**Calculated band gaps of crystals that contain selenium**

The table below lists the band gaps of 8 crystals that contain selenium, calculated with PBE0@PBE in GPAW 26.7.0. These values refer to structures relaxed beforehand with PBEsol. The mean atomic mass is not a result of the calculations. It follows directly from the formula.

| crystal | structure | mean atomic mass (u) | band gap (eV) |
|---|---|---|---|
| MgSe | wurtzite | 52 | 4.26 |
| Mg2Zn2Se3S | P3m1 | 56 | 3.65 |
| KYSe2 | R-3m | 71 | 3.55 |
| Zn3Cd3SeS5 | Cm | 64 | 3.07 |
| Mg3HgSeS3 | P3m1 | 56 | 2.91 |
| Zn4TeSe3 | P-43m | 78 | 2.74 |
| Zn3TeSeS | P3m1 | 72 | 2.05 |
| Cd2TeSe | P-4m2 | 108 | 1.99 |

The mean atomic mass and the band gap broadly move in opposite directions. Crystals with a higher mean atomic mass mostly have a smaller band gap. This does not hold for KYSe2 and Mg3HgSeS3. Although the mean atomic mass of KYSe2 is higher (71 u compared with 56 u), its band gap is larger (3.55 eV compared with 2.91 eV). KYSe2 and Zn3TeSeS are practically equal in mean atomic mass (71 u, 72 u) yet differ clearly in band gap (3.55 eV, 2.05 eV). The 3 crystals that contain tellurium have a mean band gap of 2.26 eV, against 3.49 eV for the others.